**Calculated ionisation energy and band gap of films with (100) faces**

Below are ionisation energy and band gap for 9 films with (100) faces, as obtained from calculations with RPBE in VASP. Structures used here come from an earlier relaxation with PBEsol.

| crystal | crystal structure | film | ionisation energy (eV) | band gap (eV) |
|---|---|---|---|---|
| Sr2MgB2S6(100) | C2/m | 14.5 Å | 4.373 | 1.615 |
| Al3Ga2Sb5(100) | C2 | 19.4 Å | 4.482 | 0.559 |
| Ga3Sb2As(100) | Imm2 | 8.4 Å | 4.567 | 0.786 |
| Zn2HgSe3(100) | Imm2 | 8.2 Å | 5.467 | 1.421 |
| Al5As2P3(100) | Imm2 | 7.9 Å | 5.544 | 1.349 |
| CdHgS2(100) | Pmn2_1 | 4.2 Å | 5.766 | 1.969 |
| HfO2(100) | Pca2_1 | 7.8 Å | 7.066 | 4.169 |
| TiO2(100) | P4_2/mnm | 6.9 Å | 7.649 | 2.150 |
| ZnCdF4(100) | Cmmm | 13.9 Å | 8.211 | 2.752 |

The data show a tendency for band gap to increase with ionisation energy: entries with a higher ionisation energy mostly have a larger band gap. The tendency does not hold for Ga3Sb2As(100) compared with Sr2MgB2S6(100). With ionisation energy values of 4.567 eV and 4.373 eV, their band gaps are 0.786 eV and 1.615 eV, so the band gap of Ga3Sb2As(100) is smaller. The ionisation energy ranges from 4.373 eV for Sr2MgB2S6(100) to 8.211 eV for ZnCdF4(100).